### Calculated bulk modulus, Debye temperature and density for crystals that contain lithium

The table lists the bulk modulus, Debye temperature and density of 12 crystals that contain lithium. I calculated all values with LDA in GPAW.

```
crystal     structure  bulk modulus (GPa)  elastic Debye temperature (K)  density (g/cm³)
LiIn2AgTe4        I-4                  38                          162.7              5.7
Li2AlGaTe4        I-4                  33                          186.9              4.5
LiAgS            Cmcm                  27                          187.8              4.7
CsLiSe         P4/nmm                  25                          197.9              4.6
K2Li2TeS         Imma                  27                          261.3              2.9
LiMg2Ag3        P-3m1                  74                          262.6              6.5
Li2Pt          P6/mmm                  79                          277.8              9.0
LiAlTe2          R-3m                  43                          282.3              5.2
K2Li2SeS         Imma                  33                          319.8              2.7
Li9BiSb2         Immm                  36                          330.5              4.2
Li2Zn          P6/mmm                  38                          361.2              3.1
Li5Mg3           Cmmm                  25                          398.5              1.2
```

The density is highest for Li2Pt (9.0 g/cm³) and lowest for Li5Mg3 (1.2 g/cm³). Where the bulk modulus is higher, the density is mostly higher too.

The tendency does not hold for K2Li2SeS and CsLiSe. With 33 GPa against 25 GPa, K2Li2SeS has the higher bulk modulus, but its density, 2.7 g/cm³, is lower than that of CsLiSe, 4.6 g/cm³. Li2Zn and LiAgS likewise do not follow the tendency. With 38 GPa against 27 GPa, Li2Zn has the higher bulk modulus, while its density, 3.1 g/cm³, is lower than the 4.7 g/cm³ of LiAgS.